Listed below are 14 crystals with the hcp structure together with their mean nearest-neighbour distance, lattice parameter c, minimum optical phonon frequency and maximum zone-centre phonon frequency without LO shift. The values come from LDA calculations performed in SIESTA 5.4.2.

```
crystal  mean nearest-neighbour distance (Å)  c (Å)  min. optical phonon at Γ (cm⁻¹)  max. phonon at Γ, no LO shift (cm⁻¹)
V                                      2.549  4.617                           -134.4                                   345
Ni                                     2.415  3.975                            151.6                                   317
Co                                     2.409  3.921                            184.2                                   297
Cu                                     2.482  4.061                            123.0                                   289
Rh                                     2.652  4.311                            159.3                                   264
Nb                                     2.814  5.162                            -71.8                                   248
Pd                                     2.702  4.504                             76.2                                   237
Sc                                     3.113  4.985                            134.0                                   237
Os                                     2.659  4.293                            171.5                                   229
Ir                                     2.694  4.389                            125.7                                   208
Pt                                     2.718  4.639                             20.4                                   193
Au                                     2.849  4.727                             58.6                                   177
Y                                      3.438  5.538                             85.2                                   152
Hf                                     3.055  4.941                             73.5                                   117
```

Among the crystals listed, Y has the largest lattice parameter c, at 5.538 Å, while Co has the smallest, at 3.921 Å. In general, the lattice parameter c rises with the mean nearest-neighbour distance, though not in every case. One departure concerns Os and V. The mean nearest-neighbour distance is 2.659 Å for Os and 2.549 Å for V, while the lattice parameter c is 4.293 Å and 4.617 Å respectively, so the lattice parameter c of Os is smaller despite the larger mean nearest-neighbour distance.

By convention, imaginary phonon frequencies are reported in the table as negative numbers. A structure with such a frequency is not stable in its present form.